### Crystals that contain zinc: longitudinal speed of sound, elastic constant C33 and elastic constant C11

The table below collects the longitudinal speed of sound, elastic constant C33 and elastic constant C11 of 11 crystals that contain zinc, all of them calculated with Stillinger-Weber in LAMMPS 22 Jul 2025.

| crystal | structure | longitudinal speed of sound (km/s) | C33 (GPa) | C11 (GPa) |
|---|---|---|---|---|
| Zn2Cd3Se2S3 | R3m | 4.86 | 127.35 | 120.8 |
| Zn4HgS5 | R3m | 4.74 | 121.96 | 111.8 |
| Zn6Te3SeS2 | P31m | 5.15 | 121.92 | 158.9 |
| ZnCd5Se3S3 | P3m1 | 4.58 | 116.20 | 113.7 |
| ZnS | P6_3mc | 5.17 | 111.37 | 110.9 |
| Zn4CdS5 | I-4m2 | 5.07 | 104.11 | 120.8 |
| Zn3Cd2Te2Se3 | R3m | 4.10 | 97.46 | 101.0 |
| Zn4Hg4Te5S3 | P3m1 | 3.57 | 96.47 | 86.7 |
| ZnCd4Te4Se | R3m | 3.61 | 78.34 | 80.6 |
| ZnHg2Se3 | I-4m2 | 3.36 | 76.46 | 91.2 |
| ZnHg5Te6 | P31m | 2.88 | 68.37 | 65.7 |

Of the crystals listed, ZnS has the highest longitudinal speed of sound, 5.17 km/s, and ZnHg5Te6 the lowest, at 2.88 km/s. Comparing the elastic constant C11 with the longitudinal speed of sound, one finds that the two mostly rise together, a higher elastic constant C11 going with a higher longitudinal speed of sound in most of the table. Compare Zn2Cd3Se2S3 and ZnS. Although the elastic constant C11 of Zn2Cd3Se2S3 is higher (120.8 GPa against 110.9 GPa), its longitudinal speed of sound (4.86 km/s) is lower than the 5.17 km/s of ZnS. Averaged over the 7 crystals that contain sulfur, the longitudinal speed of sound comes to 4.73 km/s, compared with 3.49 km/s for the remainder.